Crystals that contain manganese: degree of spin polarisation near the Fermi level and density of states near the Fermi level

The following degree of spin polarisation near the Fermi level and density of states near the Fermi level of 13 crystals that contain manganese come from calculations I ran in GPAW 26.7.0 with PBE.

```
crystal     structure  degree of spin polarisation (%)  DOS within 0.2 eV of the Fermi level (states/eV per atom)
MnFeCo2          Cmm2                             13.1                                                        1.3
Mn2ZnAl4Ni       Pmmm                              4.7                                                        0.4
Mn2P            P-62m                             49.0                                                        0.9
Mn4FeNi5       P4/mmm                             56.8                                                        0.7
MnCrTe2          Imm2                             30.8                                                        0.5
Mn2AsP         Pmc2_1                             52.5                                                        0.5
MnAu4O4         I-42m                             59.8                                                        0.4
Mn2PBr            R3m                             65.5                                                        0.7
TaNbMn2Ru4       R-3m                             71.0                                                        0.8
MnCoB2           Amm2                             34.3                                                        0.7
NbMnBi2         P-3m1                             15.2                                                        0.5
Mn3Ni3Sn2          Pm                              2.7                                                        0.7
Mn6GePb        P4/mmm                             23.4                                                        1.0
```

At the top end of degree of spin polarisation near the Fermi level is TaNbMn2Ru4 with 71.0 %. At the bottom end is Mn3Ni3Sn2 with 2.7 %. For these crystals, density of states near the Fermi level and degree of spin polarisation near the Fermi level appear unrelated. Mean degree of spin polarisation near the Fermi level: 55.7 % for the 3 crystals that contain phosphorus, 31.2 % for the rest.